For 12 point defects in crystals that contain selenium, the following table gives the outward shift of the neighbours and gap between filled and empty levels. All values were calculated with r2SCAN, using the unnamed plane-wave code.

| crystal | crystal structure | defect | mean outward shift of neighbours (Å) | gap between filled and empty levels (eV) |
|---|---|---|---|---|
| WTeSe | – | W-on-Te antisite, sheet, cell of 36 atoms | 0.2 | 0.00 |
| In4SeS5 | C2 | Se-on-S antisite (site 3 of 3), cell of 40 atoms | 0.1 | 0.71 |
| Zn3Be2SeS4 | R3m | Se-on-S antisite (site 2 of 4), cell of 40 atoms | 0.1 | 2.72 |
| Zn3Hg2SeS4 | R3m | Se-on-S antisite (next to 1 Hg and 3 Zn), cell of 30 atoms | 0.1 | 0.71 |
| Cu2HgSnSe4 | I-42m | Se-on-Sn antisite, cell of 32 atoms | 0.0 | 0.09 |
| ZnCd4Te4Se | I-4m2 | Cd-on-Te antisite (next to 2 Cd and 2 Zn), cell of 30 atoms | 0.0 | 0.35 |
| Be4Se3S | P-43m | Be vacancy, cell of 63 atoms | 0.0 | 0.00 |
| CaFeSeO | Pnma | Ca vacancy, cell of 31 atoms | 0.3 | 0.07 |
| AlGaAg2Se4 | I-4 | Al-on-Ag antisite (site 2 of 2), cell of 40 atoms | 0.1 | 0.20 |
| InAgSe2 | I-42d | Ag-on-In antisite, cell of 32 atoms | 0.0 | 0.00 |
| KMo3Se3 | P6_3/m | K vacancy, cell of 27 atoms | 0.0 | 0.00 |
| Hf2SeS3 | – | Hf vacancy (next to 5 S and 1 Se), sheet, cell of 35 atoms | −0.3 | 1.74 |

The mean gap between filled and empty levels is 1.18 eV for the 5 crystals that contain sulfur and 0.10 eV for the rest of the table. Knowing the gap between filled and empty levels of a crystal in this table tells us little about its outward shift of the neighbours.